The table lists elastic constant C44, shear modulus, elastic constant C13 and bulk modulus for 11 crystals of space group P4/mmm, calculated with PET-OMAD-S in UPET 0.3.1.

| crystal | C44 (GPa) | shear modulus (GPa) | C13 (GPa) | bulk modulus (GPa) |
|---|---|---|---|---|
| HfNb2N3 | 107 | 147.8 | 112.6 | 278 |
| TiNbRu6 | 142 | 105.5 | 220.6 | 264 |
| TaMo3 | 68 | 84.0 | 160.4 | 239 |
| TaPt | 147 | 120.8 | 166.3 | 236 |
| NbAl2Ru3 | 103 | 115.1 | 123.1 | 214 |
| Al2RhIr | 122 | 107.3 | 150.2 | 210 |
| Ti6AlInC2 | 72 | 85.8 | 72.1 | 146 |
| Ti2TaAl5 | 89 | 74.0 | 69.8 | 112 |
| Zn2SeS | 41 | 42.8 | 55.9 | 86 |
| MgHgS2 | 31 | 33.6 | 52.5 | 77 |
| GaAgTeSe | 18 | 23.5 | 34.5 | 71 |

In most pairs of crystals, the one with the higher shear modulus also has the higher elastic constant C44. HfNb2N3 and TiNbRu6 break the pattern. Shear modulus: 147.8 GPa for HfNb2N3, 105.5 GPa for TiNbRu6. Elastic constant C44: 107 GPa for HfNb2N3, 142 GPa for TiNbRu6, so the elastic constant C44 of HfNb2N3 is lower.